For this table we calculated the distance to the site's neighbours and maximum gap near the Fermi level of 14 point defects in crystals that contain silicon, using LDA as implemented in CP2K.

```json
[
  {"crystal": "SiH", "crystal structure": "P-3m1", "defect": "Al-doped, cell of 36 atoms", "mean distance to neighbours (Å)": 1.5849, "max. gap near the Fermi level (eV)": 1.605},
  {"crystal": "MgSiO3", "crystal structure": "Imm2", "defect": "16.7% Al", "mean distance to neighbours (Å)": 1.8665, "max. gap near the Fermi level (eV)": 4.644},
  {"crystal": "Si3GeO8", "crystal structure": "P2/m", "defect": "8.33% B", "mean distance to neighbours (Å)": 1.9061, "max. gap near the Fermi level (eV)": 4.029},
  {"crystal": "Si7SnC8", "crystal structure": "Cm", "defect": "12.5% N", "mean distance to neighbours (Å)": 1.9429, "max. gap near the Fermi level (eV)": 1.315},
  {"crystal": "Si11Ge", "crystal structure": "P-4m2", "defect": "4.55% B", "mean distance to neighbours (Å)": 2.0495, "max. gap near the Fermi level (eV)": 0.314},
  {"crystal": "ZnSiN2", "crystal structure": "R3m", "defect": "S-doped, cell of 28 atoms", "mean distance to neighbours (Å)": 2.0807, "max. gap near the Fermi level (eV)": 0.908},
  {"crystal": "Si3N4", "crystal structure": "I-43d", "defect": "S-doped, cell of 28 atoms", "mean distance to neighbours (Å)": 2.1032, "max. gap near the Fermi level (eV)": 2.883},
  {"crystal": "Si", "crystal structure": "R-3m", "defect": "12.5% P, −2% biaxial strain in the (111) plane", "mean distance to neighbours (Å)": 2.3196, "max. gap near the Fermi level (eV)": 0.275},
  {"crystal": "CdSiP2", "crystal structure": "I-42d", "defect": "10% Zn", "mean distance to neighbours (Å)": 2.3756, "max. gap near the Fermi level (eV)": 1.250},
  {"crystal": "Si7Ge6C", "crystal structure": "R3", "defect": "Ga-doped, cell of 28 atoms", "mean distance to neighbours (Å)": 2.3784, "max. gap near the Fermi level (eV)": 0.384},
  {"crystal": "SiGe2", "crystal structure": "F222", "defect": "12.5% As, −1% biaxial strain in the (110) plane", "mean distance to neighbours (Å)": 2.4301, "max. gap near the Fermi level (eV)": 0.295},
  {"crystal": "CdSiAs2", "crystal structure": "I-42d", "defect": "10% Ga", "mean distance to neighbours (Å)": 2.5015, "max. gap near the Fermi level (eV)": 0.497},
  {"crystal": "SiGe", "crystal structure": "P3m1", "defect": "4.17% Sb", "mean distance to neighbours (Å)": 2.5889, "max. gap near the Fermi level (eV)": 0.359},
  {"crystal": "Si3Ge4Sn", "crystal structure": "Amm2", "defect": "12.5% Sb, +2.4% biaxial strain in the (001) plane", "mean distance to neighbours (Å)": 2.6407, "max. gap near the Fermi level (eV)": 0.208}
]
```

Among the crystals in the table, MgSiO3 with 16.7% Al has the largest maximum gap near the Fermi level at 4.644 eV, and Si3Ge4Sn with 12.5% Sb has the smallest at 0.208 eV. As a rule of thumb for this set, the larger the maximum gap near the Fermi level, the smaller the distance to the site's neighbours, with some exceptions. An example that goes the other way: the maximum gap near the Fermi level of CdSiP2 with 10% Zn (1.250 eV) is larger than that of Si11Ge with 4.55% B (0.314 eV), and still CdSiP2 with 10% Zn has a larger distance to the site's neighbours, 2.3756 Å compared with 2.0495 Å.